This table covers 6 films with (010) faces that contain sulfur. The columns give surface energy, ionisation energy and minimum direct gap, calculated with PBEsol using the unnamed plane-wave code.

| crystal | crystal structure | film | surface energy (J/m²) | ionisation energy (eV) | minimum direct gap (eV) |
|---|---|---|---|---|---|
| SrSnS2(010) | P2_1/c | 5.8 Å | 0.3 | 3.8 | 1.5 |
| K4HfCS6(010) | Imm2 | 5.7 Å | 0.3 | 4.1 | 2.0 |
| Ba2SrS3(010) | Immm | 9.3 Å | 0.4 | 4.3 | 2.1 |
| Sn2S3(010) | Pnma | 5.7 Å | 0.5 | 5.9 | 1.6 |
| Zn2SeS(010) | Cm | 3.9 Å | 0.4 | 5.9 | 2.6 |
| Mg5Se2S3(010) | Cm | 6.1 Å | 0.6 | 6.0 | 2.8 |

Mg5Se2S3(010) has the largest minimum direct gap in the table, at 2.8 eV. SrSnS2(010) has the smallest, at 1.5 eV. Crystals with a higher ionisation energy mostly have a larger minimum direct gap as well. Sn2S3(010) and Ba2SrS3(010) go against the tendency. The ionisation energy is higher for Sn2S3(010), at 5.9 eV against 4.3 eV. Its minimum direct gap is still smaller, at 1.6 eV against 2.1 eV.